Outward shift of the neighbours, maximum shift of a host atom and defect formation energy of point defects in crystals that contain arsenic

Calculations with r2SCAN in the unnamed plane-wave code provide the outward shift of the neighbours, maximum shift of a host atom and defect formation energy of the 11 point defects in crystals that contain arsenic compiled below.

```
crystal     crystal structure                                             defect  mean outward shift of neighbours (Å)  max. shift of a host atom (Å)  defect formation energy (eV)
Al3AsP2                  P3m1                       As vacancy, cell of 23 atoms                                  -0.2                           0.27                         4.390
Sr3As2O8                 R-3m          O vacancy (3-fold site), cell of 51 atoms                                  -0.2                           0.29                         3.109
Al4In3As7                 R3m         As vacancy (site 4 of 7), cell of 41 atoms                                  -0.2                           0.92                         4.016
Ga2SbAs                   R3m                As-on-Sb antisite, cell of 28 atoms                                  -0.1                           0.14                        -0.533
ZnSnSbAs                  R3m                As-on-Sn antisite, cell of 28 atoms                                  -0.1                           0.10                         0.810
Ga4SbAsP2                 I-4                Ga-on-As antisite, cell of 40 atoms                                   0.0                           0.15                         2.189
Al5GaAs3P3               P3m1  Ga-on-Al antisite (site 3 of 5), cell of 48 atoms                                   0.0                           0.00                         0.384
AlIn5As6                   Cm  Al-on-As antisite (site 1 of 6), cell of 36 atoms                                   0.0                           0.15                         3.077
GaInAsP                  Pmm2                 As-on-P antisite, cell of 32 atoms                                   0.1                           0.07                         0.030
In3Sb2As                 Imm2                Sb-on-As antisite, cell of 30 atoms                                   0.1                           0.15                         0.297
Hg2AsI                    R3m                        I vacancy, cell of 27 atoms                                   0.4                           0.47                         2.476
```

In most cases, the defect formation energy is higher where the maximum shift of a host atom is larger. The As-on-Sb antisite in Ga2SbAs and the Ga-on-Al antisite in Al5GaAs3P3 run counter to this trend. The maximum shift of a host atom is 0.14 Å for the As-on-Sb antisite in Ga2SbAs and 0.00 Å for the Ga-on-Al antisite in Al5GaAs3P3, whereas the defect formation energy is -0.533 eV and 0.384 eV, so that the defect formation energy of the As-on-Sb antisite in Ga2SbAs is lower despite its larger maximum shift of a host atom.

The lowest defect formation energy in the table is that of the As-on-Sb antisite in Ga2SbAs (-0.533 eV), and the highest defect formation energy is that of the As vacancy in Al3AsP2 (4.390 eV). A mean defect formation energy of 0.517 eV is found for the 4 crystals that contain gallium, against 2.596 eV for the rest. The energies given are for neutral defects, where atoms are exchanged with the pure elements.